Crystals of space group Imm2 that contain fluorine: net spin moment per atom, lattice parameter b and lattice parameter a

The table below lists the net spin moment per atom, lattice parameter b and lattice parameter a of 10 crystals of space group Imm2 that contain fluorine, all calculated with PBE+U in VASP 6.6.1.

```
crystal	net moment per atom (μB)	b (Å)	a (Å)
Li2MnFeF7	0.0	10.85	7.672
Li2Fe2F7	0.1	10.92	7.469
KNaFe2F7	0.1	11.00	7.425
Na2Fe2F7	0.1	10.67	7.334
Li2CrFeF7	0.1	10.80	7.443
Li2VFeF7	0.2	10.66	7.754
In2FeNiF7	0.3	10.66	7.693
Na2Mn2F7	0.8	10.66	7.416
NaLiMn2F7	0.8	10.63	7.493
NaMn2TlF7	0.8	11.06	7.584
```

Of all the crystals in the table, Li2VFeF7 has the largest lattice parameter a, 7.754 Å, and Na2Fe2F7 the smallest, 7.334 Å. In this table, the lattice parameter b and the lattice parameter a show no clear relation to each other. Of the crystals in the table, 5 contain sodium. Their mean lattice parameter a is 7.450 Å, while that of the others is 7.606 Å.